**Crystals of space group R32 that contain oxygen: lattice parameter a and minimum direct gap**

We calculated the lattice parameter a and minimum direct gap of 8 crystals of space group R32 that contain oxygen. The method was LDA, and the program was GPAW 26.7.0. The mean atomic mass is derived from the formula of each crystal. It is not an output of the calculations.

\begin{tabular}{lrrr}
\hline
crystal & a (Å) & minimum direct gap (eV) & mean atomic mass (u) \\
\hline
BaCO3 & 5.30 & 4.11 & 39.5 \\
LaYAl2O6 & 5.27 & 4.59 & 37.8 \\
LaLuAl2O6 & 5.26 & 4.89 & 46.4 \\
LaAl2InO6 & 5.23 & 2.07 & 40.4 \\
AlInO3 & 5.14 & 3.05 & 38.0 \\
ScGaO3 & 5.11 & 4.02 & 32.5 \\
ScAlO3 & 5.02 & 4.54 & 24.0 \\
AlGaO3 & 4.88 & 4.29 & 28.9 \\
\hline
\end{tabular}

The lattice parameter a of BaCO3 is the largest in this set, at 5.30 Å. At the other end, AlGaO3 has a lattice parameter a of 4.88 Å. Sorting by lattice parameter a roughly sorts the crystals by mean atomic mass as well. Where the lattice parameter a is larger, the mean atomic mass is usually higher. An example against the trend is BaCO3. Its lattice parameter a of 5.30 Å exceeds the 5.26 Å of LaLuAl2O6. Its mean atomic mass of 39.5 u is nonetheless lower than that of LaLuAl2O6, which is 46.4 u.